### Point defects in crystals that contain oxygen, calculated change in volume per atom, maximum gap near the Fermi level and distance to the site's neighbours

For 10 point defects in crystals that contain oxygen, the change in volume per atom, maximum gap near the Fermi level and distance to the site's neighbours given below were calculated with HSE06, using the unnamed plane-wave code.

```
crystal   crystal structure                      defect  change in volume (%)  max. gap near the Fermi level (eV)  mean distance to neighbours (Å)
InCuO2                 R-3m                     12.5% S                  4.21                                 1.7                            2.133
Si2N2O               Cmc2_1  Se-doped, cell of 60 atoms                  1.09                                 6.0                            2.212
Al4CO4               Cmc2_1                     12.5% S                  5.35                                 3.0                            2.191
AlBiO3                  R3c  In-doped, cell of 40 atoms                  4.64                                 4.1                            2.111
GeO2                 P3_121  Fe-doped, cell of 27 atoms                  1.60                                 2.4                            1.762
LaAsO4               I4_1/a  Sb-doped, cell of 60 atoms                  0.92                                 5.7                            1.873
Cu2GeO4            I4_1/amd  Si-doped, cell of 28 atoms                 −0.83                                 3.2                            1.648
LaGaSe2O             Pca2_1  Zn-doped, cell of 40 atoms                 −0.56                                 2.6                            2.453
In2Si2O7               C2/m  Ti-doped, cell of 44 atoms                 −1.09                                 2.8                            2.084
SrTiO3               I4/mcm  Mg-doped, cell of 40 atoms                 −1.69                                 3.6                            2.697
```

In this table the maximum gap near the Fermi level and the change in volume per atom show no clear relation. The largest and smallest values of the maximum gap near the Fermi level are those of Se-doped Si2N2O (6.0 eV) and InCuO2 with 12.5% S (1.7 eV).